## Point defects in crystals that contain hafnium: calculated distance to the site's neighbours and change in volume per atom

The table gives the distance to the site's neighbours and change in volume per atom calculated for 6 point defects in crystals that contain hafnium. The calculations were performed with GPAW 26.7.0 at the r2SCAN level.

| crystal | crystal structure | defect | mean distance to neighbours (Å) | change in volume (%) |
|---|---|---|---|---|
| Hf4C3N | Pm-3m | 25% Y | 2.353 | 5.76 |
| ZrHf2TiN4 | P2/m | 25% O | 2.348 | 1.03 |
| HfReSi | P-62m | 16.7% Ga | 2.714 | 0.83 |
| HfNb5N6 | P-6m2 | 16.7% O | 2.292 | 0.73 |
| HfTaNbC3 | I4mm | W-doped, cell of 30 atoms | 2.243 | -0.57 |
| HfC | rock salt | 25% Nb | 2.301 | -2.99 |

A larger distance to the site's neighbours is generally accompanied by a larger change in volume per atom, although the trend is not strict. An exception is found for HfReSi with 16.7% Ga and Hf4C3N with 25% Y. The distance to the site's neighbours of HfReSi with 16.7% Ga is larger (2.714 Å against 2.353 Å), yet its change in volume per atom is smaller (0.83 % against 5.76 %). A similar distance to the site's neighbours does not imply a similar change in volume per atom, as shown by HfNb5N6 with 16.7% O (2.292 Å, 0.73 %) and HfC with 25% Nb (2.301 Å, -2.99 %). When the crystals are grouped, the 3 that contain nitrogen show a mean change in volume per atom of 2.51 %, while the remainder show -0.91 %. The change in volume per atom ranges from -2.99 % for HfC with 25% Nb to 5.76 % for Hf4C3N with 25% Y.